The following table contains the effective electron mass and minimum direct gap of 13 crystals that contain cadmium. None of the values are measured. They were obtained from calculations with PBEsol in the unnamed code.

| crystal | structure | electron mass (mₑ) | minimum direct gap (eV) |
|---|---|---|---|
| Cd5TeSe4 | I-4m2 | 0.043 | 0.4 |
| Cd2TeSe | Cm | 0.048 | 0.3 |
| MgCdHg3S5 | Imm2 | 0.057 | 0.3 |
| MgZnCd2Se4 | Amm2 | 0.093 | 1.0 |
| MgCdTe2 | P-4m2 | 0.120 | 1.4 |
| Zn3Cd2SeS4 | I-4m2 | 0.129 | 1.2 |
| Zn3CdSeS3 | R3m | 0.137 | 1.4 |
| Zn3CdS4 | P3m1 | 0.157 | 1.5 |
| Mg2Zn2CdS5 | R3m | 0.194 | 1.7 |
| ScInCdO4 | R3m | 0.239 | 1.3 |
| ZnAl3GaCdO8 | R3m | 0.296 | 2.8 |
| ZnCdSi2O6 | R3 | 0.318 | 3.2 |
| CdPbSe2 | P3m1 | 0.339 | 1.5 |

In general, the effective electron mass is larger where the minimum direct gap is larger, with some exceptions. A case that does not fit is that of Zn3CdS4 and ScInCdO4. The minimum direct gap is 1.5 eV for Zn3CdS4 and 1.3 eV for ScInCdO4, and the effective electron mass is 0.157 mₑ and 0.239 mₑ, so the crystal with the larger minimum direct gap here has the smaller effective electron mass.